### Computed density and Poisson's ratio of crystals of three elements

Calculated density and Poisson's ratio for 11 crystals of three elements are given in the table. The calculations used SevenNet-l3i5 as implemented in SevenNet.

| crystal | structure | density (g/cm³) | Poisson's ratio |
|---|---|---|---|
| TaFe2W | Heusler | 14.1 | 0.4398 |
| CoAgSb4 | P2_1/c | 7.8 | 0.3956 |
| Cd4CF4 | I4/mmm | 6.9 | 0.3829 |
| MnAl3Ni4 | Im-3m | 6.4 | 0.4001 |
| GeSnO4 | P-42_1m | 6.3 | 0.2690 |
| Zn3Sn2O5 | Imm2 | 5.7 | 0.4397 |
| Mg3Zn4O7 | R3m | 4.3 | 0.3485 |
| GaBP2 | P-4m2 | 3.9 | 0.3152 |
| LaYAl6 | P-6m2 | 3.8 | 0.3840 |
| Na3InO2 | Pmmm | 3.4 | 0.2340 |
| PNO | I2_12_12_1 | 2.6 | 0.1040 |

- PNO shows the lowest density (2.6 g/cm³), and TaFe2W the highest (14.1 g/cm³).
- Crystals with a higher Poisson's ratio tend to have a higher density as well, although the trend is not strict.
- Compare LaYAl6 with GeSnO4. The Poisson's ratio is 0.3840 for LaYAl6 and 0.2690 for GeSnO4, so it is higher for LaYAl6, yet the density of LaYAl6, 3.8 g/cm³, is lower than the 6.3 g/cm³ of GeSnO4.
- TaFe2W and Zn3Sn2O5 are practically equal in Poisson's ratio (0.4398, 0.4397) yet differ clearly in density (14.1 g/cm³, 5.7 g/cm³).